Films with (100) faces and their calculated work function, density of states near the Fermi level and mean nearest-neighbour distance

The following table reports calculated values of the work function, density of states near the Fermi level and mean nearest-neighbour distance for 16 films with (100) faces, obtained at the r2SCAN level in the unnamed code.

```
crystal          crystal structure                    film  work function (eV)  DOS within 0.2 eV of the Fermi level (states/eV per atom)  mean nearest-neighbour distance (Å)
LaNi2Ge2(100)               I4/mmm                   4.2 Å                 3.9                                                      0.805                                 2.41
TiCu(100)                   P4/nmm                   9.4 Å                 3.6                                                      0.766                                 2.54
ThSb2(100)                  P4/nmm                   4.4 Å                 5.1                                                      0.424                                 3.02
Y2NiCuGe(100)                    –  8 Å, Cu at the surface                 3.7                                                      0.690                                 2.59
ThRh2Si2(100)               I4/mmm                   6.1 Å                 4.1                                                      0.729                                 2.50
ZrTiSi2(100)                P2_1/m                  10.3 Å                 3.5                                                      0.520                                 2.55
NiPtGe(100)                   Pmmn                   9.8 Å                 4.8                                                      0.503                                 2.35
AlCu4Ag2Sn(100)                  –  9 Å, Al at the surface                 4.6                                                      0.354                                 2.60
In4CuAg(100)                  I422                  10.2 Å                 4.1                                                      0.415                                 2.74
LaPd2Sb2(100)               P4/nmm                   4.6 Å                 4.3                                                      0.520                                 2.74
NiPdSiGe(100)                    –  8 Å, Ge at the surface                 4.7                                                      0.420                                 2.33
Ni2SiGe(100)                  P2_1                  13.7 Å                 4.7                                                      0.365                                 2.33
ScZnPd(100)                   Cmcm                   4.3 Å                 4.0                                                      0.739                                 2.62
LaScTe(100)                 P4/nmm                   6.7 Å                 3.1                                                      1.143                                 3.12
CaCu2O3(100)                  Pmmn                   6.1 Å                 3.9                                                      0.713                                 1.91
V2In(100)                   I4/mmm                   4.7 Å                 3.6                                                      0.811                                 2.48
```

The largest mean nearest-neighbour distance in the set belongs to LaScTe(100) (3.12 Å), and the smallest to CaCu2O3(100) (1.91 Å). Across the table, the work function and the mean nearest-neighbour distance appear largely unrelated.